**Table of density of states near the Fermi level and formation energy for crystals of four elements**

Listed below are the density of states near the Fermi level and formation energy of 8 crystals of four elements. All values were obtained from PBEsol calculations in VASP 6.6.1.

```
crystal      structure  DOS within 0.2 eV of the Fermi level (states/eV per atom)  formation energy (eV/atom)
AlNiCuRh          Pmm2                                                        0.8                     -0.2672
ZrTiSiGe          Pmmm                                                        0.5                     -0.5901
TaVMo2P4          Pmm2                                                        0.4                     -0.8542
Al4NiIr2Ru        Cmmm                                                        0.3                     -0.8365
Al2Ga3Sb3N2         Cm                                                        0.2                     -0.1775
NbMoCN            Pmm2                                                        0.2                     -0.7274
Cs2AgAsCl6      P4/mmm                                                        0.1                     -1.2289
AlB3Sb2N2          R3m                                                        0.1                      0.2152
```

No clear relation between the density of states near the Fermi level and the formation energy is apparent in this table. Averaged over the 4 crystals that contain aluminium, the formation energy is -0.2665 eV/atom, while the other crystals give a mean of -0.8501 eV/atom. The highest formation energy in the table is found for AlB3Sb2N2, with 0.2152 eV/atom. The lowest formation energy is that of Cs2AgAsCl6, with -1.2289 eV/atom.